## Computed values of minimum direct gaps for crystals of four elements

The table below lists the minimum direct gaps of 7 crystals of four elements, as calculated with revTPSS in VASP. The atomic positions and cell shapes had been optimized beforehand with PBE. The mean atomic mass is not a result of the calculations but follows directly from the chemical formula.

| crystal | structure | mean atomic mass (u) | minimum direct gap (eV) |
|---|---|---|---|
| ScAlGa2N4 | Pm | 33.4 | 2.484 |
| Sr2ZrTiO6 | Pmna | 41.0 | 2.177 |
| BaSrTi2O6 | P4mm | 41.7 | 2.452 |
| CdMoSnO6 | P312 | 47.0 | 2.142 |
| Ba2ScTaO6 | P4/mmm | 59.7 | 1.270 |
| La2TiPbO6 | R-3 | 62.9 | 2.221 |
| Ba2TaBiO6 | Fm-3m | 76.1 | 2.627 |

No clear relation between the minimum direct gap and the mean atomic mass appears in this table. At the upper end of the range of minimum direct gaps stands Ba2TaBiO6 with 2.627 eV, and at the lower end Ba2ScTaO6 with 1.270 eV.